Here are 10 films with (11-20) faces with their minimum direct gap, electron affinity and ionisation energy. The values were calculated with PBE, using SIESTA. Before these calculations, the structures were relaxed with PBEsol, which is a different method from the one used for the values here.

| crystal | crystal structure | film | minimum direct gap (eV) | electron affinity (eV) | ionisation energy (eV) |
|---|---|---|---|---|---|
| CuScO2(11-20) | P6_3/mmc | 4.8 Å | 2.12 | 1.81 | 3.925 |
| YScInN3(11-20) | P3m1 | 10.0 Å | 1.03 | 2.39 | 3.398 |
| Ca4Sb2Se(11-20) | P-6m2 | 7.4 Å | 0.80 | 2.48 | 3.255 |
| Cd4As2S(11-20) | P3m1 | 4.4 Å | 2.00 | 3.25 | 5.248 |
| In2SbAs(11-20) | R3m | 4.5 Å | 1.67 | 3.40 | 4.822 |
| HfZnO3(11-20) | R3c | 10.6 Å | 3.15 | 3.40 | 6.511 |
| GeSn(11-20) | P3m1 | 6.5 Å, H-capped | 1.23 | 3.55 | 4.617 |
| Ga3Sb2As(11-20) | P3m1 | 4.2 Å | 1.53 | 3.59 | 4.818 |
| In3Sb2As(11-20) | P3m1 | 9.0 Å | 0.88 | 3.68 | 4.555 |
| Pb5Te4Se(11-20) | R-3m | 9.0 Å | 1.06 | 3.69 | 4.619 |

Of the crystals in the table, HfZnO3(11-20) has the largest minimum direct gap (3.15 eV) and Ca4Sb2Se(11-20) the smallest minimum direct gap (0.80 eV). The minimum direct gap and the ionisation energy mostly move together in this table, with a larger minimum direct gap usually meaning a higher ionisation energy. Compare CuScO2(11-20) with Ga3Sb2As(11-20): the minimum direct gap is 2.12 eV for CuScO2(11-20) and 1.53 eV for Ga3Sb2As(11-20), so CuScO2(11-20) has the larger minimum direct gap. Even so, its ionisation energy of 3.925 eV is lower than the 4.818 eV of Ga3Sb2As(11-20).